MACE 0.3.16 was used with MACE-MPA-0 to calculate longitudinal speed of sound, volume per atom, transverse speed of sound and Young's modulus. The calculations cover 12 crystals that contain tellurium. The table below gives the results.

```json
[
  {"crystal": "Ti4TeO7", "structure": "Pmm2", "longitudinal speed of sound (km/s)": 4.843, "volume per atom (Å³)": 14.10, "transverse speed of sound (km/s)": 2.521, "Young's modulus (GPa)": 70.7},
  {"crystal": "Hf2TeSO2", "structure": "P2_1", "longitudinal speed of sound (km/s)": 4.245, "volume per atom (Å³)": 16.77, "transverse speed of sound (km/s)": 2.007, "Young's modulus (GPa)": 98.9},
  {"crystal": "Zn4TeSe2S", "structure": "P3m1", "longitudinal speed of sound (km/s)": 4.115, "volume per atom (Å³)": 24.27, "transverse speed of sound (km/s)": 2.142, "Young's modulus (GPa)": 59.6},
  {"crystal": "Zn6Cd6Te2SeS9", "structure": "P31m", "longitudinal speed of sound (km/s)": 4.060, "volume per atom (Å³)": 25.07, "transverse speed of sound (km/s)": 2.028, "Young's modulus (GPa)": 51.2},
  {"crystal": "Zn4Cd2Te2SeS3", "structure": "Cm", "longitudinal speed of sound (km/s)": 3.793, "volume per atom (Å³)": 25.80, "transverse speed of sound (km/s)": 1.935, "Young's modulus (GPa)": 48.8},
  {"crystal": "Zn2Cd2TeS3", "structure": "P3m1", "longitudinal speed of sound (km/s)": 3.770, "volume per atom (Å³)": 25.31, "transverse speed of sound (km/s)": 1.823, "Young's modulus (GPa)": 42.6},
  {"crystal": "MgFeTe2", "structure": "P-4m2", "longitudinal speed of sound (km/s)": 3.696, "volume per atom (Å³)": 31.36, "transverse speed of sound (km/s)": 1.792, "Young's modulus (GPa)": 38.4},
  {"crystal": "Zn3HgTe2Se2", "structure": "Pm", "longitudinal speed of sound (km/s)": 3.446, "volume per atom (Å³)": 28.22, "transverse speed of sound (km/s)": 1.803, "Young's modulus (GPa)": 50.8},
  {"crystal": "Sn5Te4Se", "structure": "I4/mmm", "longitudinal speed of sound (km/s)": 3.241, "volume per atom (Å³)": 31.73, "transverse speed of sound (km/s)": 1.796, "Young's modulus (GPa)": 51.1},
  {"crystal": "Cd2TeSe", "structure": "R3m", "longitudinal speed of sound (km/s)": 3.162, "volume per atom (Å³)": 33.40, "transverse speed of sound (km/s)": 1.553, "Young's modulus (GPa)": 34.7},
  {"crystal": "Hg6TeSe3S2", "structure": "P3m1", "longitudinal speed of sound (km/s)": 2.807, "volume per atom (Å³)": 30.78, "transverse speed of sound (km/s)": 1.340, "Young's modulus (GPa)": 35.6},
  {"crystal": "Ag2PbTe3", "structure": "Cc", "longitudinal speed of sound (km/s)": 2.527, "volume per atom (Å³)": 35.27, "transverse speed of sound (km/s)": 0.817, "Young's modulus (GPa)": 12.2}
]
```

The largest volume per atom in the table is that of Ag2PbTe3, 35.27 Å³. The smallest is that of Ti4TeO7, 14.10 Å³. Sorting by volume per atom gives a rough picture of the longitudinal speed of sound. Crystals with a larger volume per atom mostly have a lower longitudinal speed of sound. Compare Sn5Te4Se with Hg6TeSe3S2. The volume per atom is 31.73 Å³ for Sn5Te4Se and 30.78 Å³ for Hg6TeSe3S2, so it is larger for Sn5Te4Se. The longitudinal speed of sound is 3.241 km/s for Sn5Te4Se and 2.807 km/s for Hg6TeSe3S2, which is higher for Sn5Te4Se.